The table below collects the calculated change in volume per atom and distance to the site's neighbours of 13 point defects in crystals that contain arsenic, obtained with GFN1-xTB in tblite.

| crystal | crystal structure | defect | change in volume (%) | mean distance to neighbours (Å) |
|---|---|---|---|---|
| In2AsP | P-4m2 | S-doped, cell of 32 atoms | 0.317 | 2.606 |
| InAs | wurtzite | 5.56% Si | −1.405 | 2.314 |
| AlGa2As2P | Imm2 | 25% Pb, −1% biaxial strain in the (010) plane | 4.412 | 2.762 |
| Ga3As2P | P3m1 | Be-doped, cell of 24 atoms | −3.708 | 2.320 |
| Al2AsP | Cm | 25% Te, −3.6% biaxial strain in the (11-20) plane | 5.068 | 2.625 |
| Al5GaAs6 | Pmm2 | S-doped, cell of 48 atoms | 0.869 | 2.462 |
| In3As2P | I-4m2 | 6.67% Pb, −1.5% biaxial strain in the (001) plane | 1.339 | 2.741 |
| In4AsP3 | Cm | Sn-doped, cell of 32 atoms | −0.845 | 2.559 |
| Al2In3As5 | R3m | Pb-doped, cell of 40 atoms | 1.088 | 2.729 |
| AlGa2As3 | P3m1 | Be-doped, cell of 36 atoms | −1.519 | 2.345 |
| Al5As3P2 | I-4m2 | Ge-doped, cell of 30 atoms | 1.183 | 2.609 |
| Al3Ga4As7 | R3m | P-doped, cell of 42 atoms | −0.375 | 2.441 |
| Al6SbAsP4 | Cm | Se-doped, cell of 36 atoms | 1.751 | 2.515 |

A larger distance to the site's neighbours is, for the most part, accompanied by a larger change in volume per atom. For Pb-doped Al2In3As5, the distance to the site's neighbours of 2.729 Å exceeds the 2.515 Å of Se-doped Al6SbAsP4, yet its change in volume per atom is smaller, 1.088 % against 1.751 %, contrary to the trend. Another counterexample involves In3As2P with 6.67% Pb and Al2AsP with 25% Te. The distance to the site's neighbours of In3As2P with 6.67% Pb is larger, at 2.741 Å against 2.625 Å for Al2AsP with 25% Te, whereas its change in volume per atom, 1.339 %, is smaller than that of Al2AsP with 25% Te, 5.068 %. Among the 8 crystals that contain aluminium, the mean change in volume per atom is 1.560 %, compared with −0.860 % for the remaining ones.